# Calculated density, effective electron mass and band gap for crystals of four elements

Here is a table of 9 crystals of four elements with their density, effective electron mass and band gap, all calculated with r2SCAN in the unnamed plane-wave code.

\begin{tabular}{lrrr}
\hline
crystal & density (g/cm³) & electron mass (mₑ) & band gap (eV) \\
\hline
Pb8Te4SeS3 (R-3m) & 7.87 & 0.156 & 0.87 \\
YAl2GaN4 (I4/mmm) & 5.28 & 0.231 & 2.29 \\
HfSnPb2O6 (Pmm2) & 9.57 & 0.347 & 2.86 \\
Al3AgP2Te2 (P-4m2) & 4.17 & 0.408 & 0.87 \\
Ga3In2As2N3 (C2) & 6.18 & 0.043 & 0.30 \\
LuYAl6O12 (P1) & 4.70 & 0.426 & 4.76 \\
Ca2CdHgS4 (P3m1) & 3.82 & 0.176 & 1.21 \\
AlGaInN3 (P3m1) & 5.66 & 0.163 & 1.22 \\
Si2GeSnO8 (Cmmm) & 5.66 & 0.327 & 3.46 \\
\hline
\end{tabular}

In most cases, a crystal whose effective electron mass is larger also has a band gap that is larger. Al3AgP2Te2 goes against this. Its effective electron mass is larger than that of YAl2GaN4 (0.408 mₑ against 0.231 mₑ), yet its band gap is smaller (0.87 eV against 2.29 eV). Among the crystals, 3 contain oxygen. Their average band gap is 3.69 eV, against 1.13 eV for the rest of the table.